# Calculated maximum zone-centre phonon frequency without LO shift and density of states near the Fermi level of crystals of three elements

Listed below are the maximum zone-centre phonon frequency without LO shift and density of states near the Fermi level of 12 crystals of three elements, as obtained from calculations at the PBE level with SIESTA.

| crystal | structure | max. phonon at Γ, no LO shift (cm⁻¹) | DOS within 0.2 eV of the Fermi level (states/eV per atom) |
|---|---|---|---|
| Ti2CN | P-3m1 | 724 | 0.4 |
| BaSnN3 | cubic perovskite | 600 | 1.2 |
| HfNbN2 | P4/mmm | 496 | 0.5 |
| TiAl2Ni | I4/mmm | 352 | 1.0 |
| LiPd2As | Heusler | 314 | 0.5 |
| CoAuSe2 | R3m | 293 | 0.9 |
| Mg2ZnAg3 | R-3m | 288 | 0.4 |
| Co2NiIr | P4/mmm | 264 | 1.6 |
| HfBrCl | P4/nmm | 252 | 1.2 |
| TaWMo2 | F-43m | 227 | 0.4 |
| HfPtSn | half-Heusler | 171 | 0.6 |
| InNi2Sb | Heusler | 144 | 0.6 |

Taken across the table, density of states near the Fermi level and maximum zone-centre phonon frequency without LO shift vary without any evident pattern between them. Taking separately the 3 crystals that contain nitrogen, one finds a mean maximum zone-centre phonon frequency without LO shift of 607 cm⁻¹ for them and of 256 cm⁻¹ for the rest. Of all entries, Ti2CN has the highest maximum zone-centre phonon frequency without LO shift and InNi2Sb the lowest maximum zone-centre phonon frequency without LO shift, at 724 cm⁻¹ and 144 cm⁻¹ respectively.